The values of transverse speed of sound, Poisson's ratio, longitudinal speed of sound and band gap shown here for 6 crystals that contain oxygen were obtained from calculations with PBEsol, run in VASP. The band gaps obtained with PBEsol are usually somewhat smaller than the measured ones.

```
crystal               structure  transverse speed of sound (km/s)  Poisson's ratio  longitudinal speed of sound (km/s)  band gap (eV)
PbBiO3         cubic perovskite                             2.251             0.33                                4.45          0.000
AgWO3          cubic perovskite                             2.491             0.39                                5.79          0.000
Mg4ZnCdO6                    Pm                             4.213             0.26                                7.42          2.408
Lu2TaNbSi4O16             P-4m2                             4.052             0.30                                7.54          2.844
Sr2ZrTiO6                 Fm-3m                             4.359             0.26                                7.64          2.411
Mg4ZnO5                  I4/mmm                             5.152             0.22                                8.62          2.680
```

On the whole, longitudinal speed of sound and band gap rise together in this table: where the longitudinal speed of sound is higher, the band gap is mostly larger too. The tendency does not hold for Sr2ZrTiO6 and Lu2TaNbSi4O16. Although the longitudinal speed of sound of Sr2ZrTiO6 is higher (7.64 km/s compared with 7.54 km/s), its band gap of 2.411 eV is smaller than the 2.844 eV of Lu2TaNbSi4O16.